Crystals of space group P3m1 that contain selenium: calculated lattice parameter a, density, maximum zone-centre phonon frequency without LO shift and minimum optical phonon frequency

Using GPAW at the LDA level, I obtained the lattice parameter a, density, maximum zone-centre phonon frequency without LO shift and minimum optical phonon frequency for 8 crystals of space group P3m1 that contain selenium, as tabulated below.

```
crystal,a (Å),density (g/cm³),"max. phonon at Γ, no LO shift (cm⁻¹)",min. optical phonon at Γ (cm⁻¹)
Hg4SeS3,4.1607,8.0,286,20.1
LiInSe2,4.1242,4.7,417,36.6
ZnHgSe2,4.0855,7.2,217,31.0
Ga2TeSe,3.8815,5.5,300,20.7
Al4TeSeS2,3.6961,3.3,466,24.3
Ga4Se3S,3.6845,5.0,340,21.4
NaBSe2,3.5551,4.0,791,-70.5
CuBSe2,3.5470,5.8,669,67.1
```

- Of all entries, Hg4SeS3 has the largest lattice parameter a (4.1607 Å) and CuBSe2 the smallest (3.5470 Å).
- I observe a tendency for the maximum zone-centre phonon frequency without LO shift to decrease as the lattice parameter a increases, with some exceptions.
- An exception: LiInSe2 has a larger lattice parameter a than Ga2TeSe (4.1242 Å against 3.8815 Å), yet its maximum zone-centre phonon frequency without LO shift of 417 cm⁻¹ is higher than the 300 cm⁻¹ of Ga2TeSe.

The densities from LDA should be read as slightly high, since this method usually gives slightly smaller volumes than measured. In the phonon frequencies I list in this table, a negative value stands for an imaginary frequency, which indicates that the structure is not stable in this form.